Computed density of states near the Fermi level and change in volume per atom for vanadium-doped crystals

The table covers 17 vanadium-doped crystals. Each row gives the density of states near the Fermi level and change in volume per atom as calculated with PBEsol in the unnamed code.

| crystal | crystal structure | defect | DOS within 0.4 eV of the Fermi level (states/eV per atom) | change in volume (%) |
|---|---|---|---|---|
| Zr3HfC4 | Pm-3m | V-doped, cell of 32 atoms | 0.194 | -1.955 |
| W4Si5Ge3 | Cm | V-doped, cell of 36 atoms | 0.202 | -0.432 |
| W2Si3Ge | Cmmm | V-doped, cell of 24 atoms | 0.207 | -0.745 |
| Al5Mo | P6_322 | V-doped, cell of 36 atoms | 0.234 | -0.222 |
| TaWSi4 | Cmmm | V-doped, cell of 36 atoms | 0.261 | -1.030 |
| ZrTaNb2N4 | P3m1 | V-doped, cell of 32 atoms | 0.274 | -1.069 |
| TiSi2 | Fddd | V-doped, cell of 36 atoms | 0.352 | -0.879 |
| Ti2AlC | P6_3/mmc | V-doped, cell of 32 atoms | 0.393 | -0.970 |
| Al | I4/mmm | V-doped, cell of 36 atoms | 0.433 | -1.105 |
| In | I4/mmm | V-doped, cell of 32 atoms | 0.483 | -2.304 |
| MoN | WC type | V-doped, cell of 36 atoms | 0.533 | -0.821 |
| W2B | I4/mcm | V-doped, cell of 24 atoms | 0.542 | -0.885 |
| Ta2Ni3 | P4/nmm | V-doped, cell of 40 atoms | 0.546 | -0.850 |
| ZrCo2Si2 | I4/mmm | V-doped, cell of 25 atoms | 0.607 | -1.472 |
| TaNb3Se8 | P2/m | V-doped, cell of 24 atoms | 0.646 | -1.595 |
| Nb3Au2 | I4/mmm | V-doped, cell of 25 atoms | 0.666 | -0.978 |
| MnNi3 | Cu3Au type | V-doped, cell of 32 atoms | 1.050 | 0.095 |

The density of states near the Fermi level ranges from 0.194 states/eV per atom for V-doped Zr3HfC4 up to 1.050 states/eV per atom for V-doped MnNi3. For this set, knowing the density of states near the Fermi level tells you little about the change in volume per atom.